Crystals that contain silicon: Debye temperature and elastic constant C11

This table covers 10 crystals that contain silicon. It shows Debye temperature and elastic constant C11. Each value is a PBEsol result from Quantum ESPRESSO 7.5.

| crystal | elastic Debye temperature (K) | C11 (GPa) |
|---|---|---|
| Si5Sn (I-4m2) | 465.17 | 156 |
| WSi (CsCl type) | 313.69 | 293 |
| CaSiO3 (R-3c) | 489.56 | 169 |
| Ca2Si (antifluorite) | 378.30 | 85 |
| Ru4Si3Ge (R3) | 486.13 | 381 |
| ZrSiO4 (I4_1/a) | 715.70 | 436 |
| SrSi2 (P4_132) | 346.43 | 84 |
| TaSiC2 (R-3m) | 665.92 | 601 |
| SiS2 (P3_221) | 322.59 | 48 |
| LiNi2Si (Heusler) | 511.77 | 202 |

Elastic constant C11 and Debye temperature tend to move together. Where the elastic constant C11 is higher, the Debye temperature is mostly higher. Take WSi and Si5Sn. WSi has the higher elastic constant C11, 293 GPa against 156 GPa. But its Debye temperature is lower, 313.69 K against 465.17 K. The same happens with Ru4Si3Ge and LiNi2Si. Here Ru4Si3Ge has a higher elastic constant C11 (381 GPa, compared with 202 GPa for LiNi2Si). Its Debye temperature, however, is lower. The values are 486.13 K for Ru4Si3Ge and 511.77 K for LiNi2Si. The highest Debye temperature belongs to ZrSiO4 (715.70 K). The lowest Debye temperature belongs to WSi (313.69 K).